**Calculated band gaps for crystals that contain silicon**

The following table gives calculated band gaps for 12 crystals that contain silicon. The calculations used HSE06 and were carried out with VASP. Structural relaxation was carried out separately, with PBE, before the properties were computed. Mean atomic masses are derived from the formulas and do not depend on the calculations.

| crystal | structure | band gap (eV) | mean atomic mass (u) |
|---|---|---|---|
| ZrSi3O8 | C222 | 6.005 | 25.29 |
| ZrTiSi2O8 | P3 | 5.952 | 26.94 |
| MgSiN2 | Pna2_1 | 5.340 | 20.10 |
| TiSiO4 | P321 | 5.296 | 23.32 |
| Si3SnO8 | Pmm2 | 5.001 | 27.58 |
| Mg4Ti2SiGeO12 | R3 | 4.932 | 24.28 |
| SnSiO4 | Cmmm | 3.630 | 35.13 |
| Si3Sn2C5 | P3m1 | 1.845 | 38.17 |
| HfSi3C4 | P3m1 | 1.610 | 38.85 |
| SiGe | R-3m | 1.016 | 50.36 |
| Si3Ge | P2_1/m | 0.911 | 39.22 |
| WMo2Si6 | C222 | 0.433 | 60.47 |

ZrSi3O8 shows the largest band gap in the set, 6.005 eV, while WMo2Si6 shows the smallest, 0.433 eV. Across the table, the mean atomic mass mostly falls as the band gap rises, though not in every case. One case that departs from this is ZrSi3O8, whose band gap of 6.005 eV exceeds the 5.340 eV of MgSiN2, while its mean atomic mass of 25.29 u is higher than the 20.10 u of MgSiN2. Of the crystals listed, 6 contain oxygen. Their mean band gap is 5.136 eV, against 1.859 eV for the remainder.